Using GPAW and the PBE+D3(BJ) method, we computed the density, minimum direct gap and volume per atom for 17 crystals of four elements, and the table gathers them in one place. The mean atomic mass in the table is not a result of the calculations. It follows directly from the chemical formula.

| crystal | density (g/cm³) | minimum direct gap (eV) | mean atomic mass (u) | volume per atom (Å³) |
|---|---|---|---|---|
| W2Mo2Se5S3 (Pm) | 7.70 | 1.1 | 87.6 | 18.88 |
| Na4SrS2F2 (P4/mmm) | 2.06 | 1.8 | 31.3 | 25.22 |
| Mo4TeSeS6 (P3m1) | 5.93 | 0.9 | 65.2 | 18.28 |
| HgPbTeSe (P6_3mc) | 7.28 | 0.7 | 153.6 | 35.01 |
| WMoSe3S (Pmn2_1) | 7.93 | 1.0 | 91.5 | 19.16 |
| Sb2AsPS6 (Cm) | 3.70 | 1.5 | 54.2 | 24.32 |
| MgCdSeS (P3m1) | 4.07 | 1.3 | 61.9 | 25.26 |
| AlB2Sb2As (P3m1) | 5.21 | 1.3 | 61.2 | 19.50 |
| Bi6Te4Se3S2 (Cm) | 7.66 | 0.2 | 137.7 | 29.84 |
| ZrCdBr2O2 (P4mm) | 5.78 | 1.4 | 65.9 | 18.94 |
| BeCd2SeS2 (P3m1) | 4.72 | 1.0 | 62.8 | 22.08 |
| InCuP2Se6 (P-31c) | 5.22 | 0.2 | 71.4 | 22.70 |
| ZrTiI2N2 (Pmm2) | 5.27 | 0.4 | 70.2 | 22.11 |
| Pt2Sn2SeS7 (P3m1) | 6.33 | 1.2 | 77.6 | 20.34 |
| ZnAl2P2I2 (Fmm2) | 3.88 | 1.4 | 62.2 | 26.58 |
| W3MoTe2Se6 (Pm) | 8.85 | 0.9 | 114.7 | 21.53 |
| SrLi4S2Br2 (P4/mmm) | 2.76 | 2.6 | 37.7 | 22.67 |

The density and the mean atomic mass are broadly linked, in that crystals with a higher density mostly show a higher mean atomic mass. One exception is Mo4TeSeS6. Its density of 5.93 g/cm³ is higher than the 5.22 g/cm³ of InCuP2Se6, but its mean atomic mass, at 65.2 u, is lower than that of InCuP2Se6, at 71.4 u. Of the two, InCuP2Se6 is the less dense even though its atoms are heavier. The explanation lies entirely in the space they occupy: 22.70 Å³ per atom in InCuP2Se6, against 18.28 Å³ in Mo4TeSeS6. The 3 crystals that contain tungsten have a mean density of 8.16 g/cm³, while the rest average 4.99 g/cm³. No crystal here exceeds W3MoTe2Se6 in density, which reaches 8.85 g/cm³, and none falls below Na4SrS2F2, at 2.06 g/cm³. W2Mo2Se5S3 and Bi6Te4Se3S2 are a near match in density (7.70 g/cm³ and 7.66 g/cm³) but not in mean atomic mass, which is 87.6 u for W2Mo2Se5S3 and 137.7 u for Bi6Te4Se3S2.